The elastic constant C44, shear modulus and minimum optical phonon frequency of 7 crystals of space group R-3m have been calculated with MACE-MPA-0, using MACE. The results are collected in the following table.

| crystal | C44 (GPa) | shear modulus (GPa) | min. optical phonon at Γ (cm⁻¹) |
|---|---|---|---|
| Ca8ZnCdO10 | 55.7 | 55.1 | 43.1 |
| CoNiCu2 | 59.6 | 74.5 | 87.0 |
| NiAg | 41.1 | 48.4 | 95.8 |
| HfNiSi4 | 77.3 | 58.3 | 96.2 |
| Mg2Mn3AlSe8 | 14.8 | 16.7 | 64.8 |
| Ca3Li3CdPb | 7.8 | 9.6 | -81.5 |
| HfTaSi2 | 115.8 | 67.6 | 98.4 |

The highest elastic constant C44 in the table is found for HfTaSi2 (115.8 GPa), the lowest for Ca3Li3CdPb (7.8 GPa). Crystals with a higher elastic constant C44 tend to have a higher shear modulus as well. This tendency is not followed by HfNiSi4 and CoNiCu2. Although HfNiSi4 has the higher elastic constant C44 (77.3 GPa, compared with 59.6 GPa for CoNiCu2), its shear modulus of 58.3 GPa is lower than the 74.5 GPa of CoNiCu2. Negative values in the phonon table denote imaginary frequencies, which indicate that the structure is not stable in this form.